## Table of mean nearest-neighbour distance, density and minimum optical phonon frequency for crystals of space group R-3c

Calculated mean nearest-neighbour distance, density and minimum optical phonon frequency are given for 8 crystals of space group R-3c. The calculations used MACE-MPA-0 and were run in MACE.

```json
[
  {"crystal": "TiBiO3", "mean nearest-neighbour distance (Å)": 2.11, "density (g/cm³)": 8.1, "min. optical phonon at Γ (cm⁻¹)": -144.5},
  {"crystal": "AlBO3", "mean nearest-neighbour distance (Å)": 1.50, "density (g/cm³)": 3.5, "min. optical phonon at Γ (cm⁻¹)": 283.6},
  {"crystal": "LaLuO3", "mean nearest-neighbour distance (Å)": 2.22, "density (g/cm³)": 8.1, "min. optical phonon at Γ (cm⁻¹)": -118.5},
  {"crystal": "Rh2S3", "mean nearest-neighbour distance (Å)": 2.38, "density (g/cm³)": 5.9, "min. optical phonon at Γ (cm⁻¹)": 94.4},
  {"crystal": "GaBO3", "mean nearest-neighbour distance (Å)": 1.51, "density (g/cm³)": 4.8, "min. optical phonon at Γ (cm⁻¹)": 199.2},
  {"crystal": "LiZn3SbO6", "mean nearest-neighbour distance (Å)": 2.01, "density (g/cm³)": 5.2, "min. optical phonon at Γ (cm⁻¹)": 59.3},
  {"crystal": "InBO3", "mean nearest-neighbour distance (Å)": 1.55, "density (g/cm³)": 5.3, "min. optical phonon at Γ (cm⁻¹)": 146.9},
  {"crystal": "LiNbO3", "mean nearest-neighbour distance (Å)": 2.01, "density (g/cm³)": 4.4, "min. optical phonon at Γ (cm⁻¹)": -217.8}
]
```

In the series AlBO3 3.5 g/cm³, GaBO3 4.8 g/cm³, InBO3 5.3 g/cm³, where one element is replaced by the next heavier member of its group, the density rises monotonically. In general, the mean nearest-neighbour distance is larger where the density is higher. The relation is a tendency, not a rule.

A counterexample is TiBiO3 against Rh2S3: its density is higher (8.1 g/cm³ against 5.9 g/cm³), but its mean nearest-neighbour distance of 2.11 Å is smaller than the 2.38 Å of Rh2S3. LiZn3SbO6 (density 5.2 g/cm³) and InBO3 (density 5.3 g/cm³) are nearly matched in density. Their mean nearest-neighbour distances, 2.01 Å and 1.55 Å, are not. The 3 crystals that contain boron have a mean density of 4.5 g/cm³. For the others the mean is 6.3 g/cm³. A negative value in this table stands for an imaginary phonon frequency and means that the structure is unstable in this form.